## Young's modulus and volume per atom in crystals that contain silicon

UPET calculations with PET-MAD-S 1.6 provided the Young's modulus and volume per atom of the 11 crystals that contain silicon in the table.

```json
[
  {"crystal": "SiSn3Pb", "structure": "R3m", "Young's modulus (GPa)": 49.8, "volume per atom (Å³)": 33.276},
  {"crystal": "K3AuSi4", "structure": "Pmmn", "Young's modulus (GPa)": 29.8, "volume per atom (Å³)": 29.098},
  {"crystal": "SiGe6Sn5", "structure": "P31m", "Young's modulus (GPa)": 79.3, "volume per atom (Å³)": 27.529},
  {"crystal": "MgSiSbAs", "structure": "I2_12_12_1", "Young's modulus (GPa)": 67.3, "volume per atom (Å³)": 26.675},
  {"crystal": "Si5Ge3PbC3", "structure": "Cm", "Young's modulus (GPa)": 151.8, "volume per atom (Å³)": 16.638},
  {"crystal": "HfW2MoSi5", "structure": "Cm", "Young's modulus (GPa)": 240.4, "volume per atom (Å³)": 14.560},
  {"crystal": "Si3GeSn2N8", "structure": "Pm", "Young's modulus (GPa)": 194.1, "volume per atom (Å³)": 12.475},
  {"crystal": "WSiC2", "structure": "R3m", "Young's modulus (GPa)": 291.6, "volume per atom (Å³)": 11.396},
  {"crystal": "CoSi", "structure": "P2_13", "Young's modulus (GPa)": 303.2, "volume per atom (Å³)": 10.489},
  {"crystal": "Al2CuSiN4", "structure": "P-6m2", "Young's modulus (GPa)": 232.1, "volume per atom (Å³)": 9.895},
  {"crystal": "Si3N4", "structure": "I-43d", "Young's modulus (GPa)": 386.5, "volume per atom (Å³)": 9.562}
]
```

In general, the Young's modulus is lower where the volume per atom is larger. Contrary to this tendency, the Young's modulus of WSiC2 (291.6 GPa) is higher than that of Al2CuSiN4 (232.1 GPa), even though the volume per atom of WSiC2 (11.396 Å³) is larger than that of Al2CuSiN4 (9.895 Å³).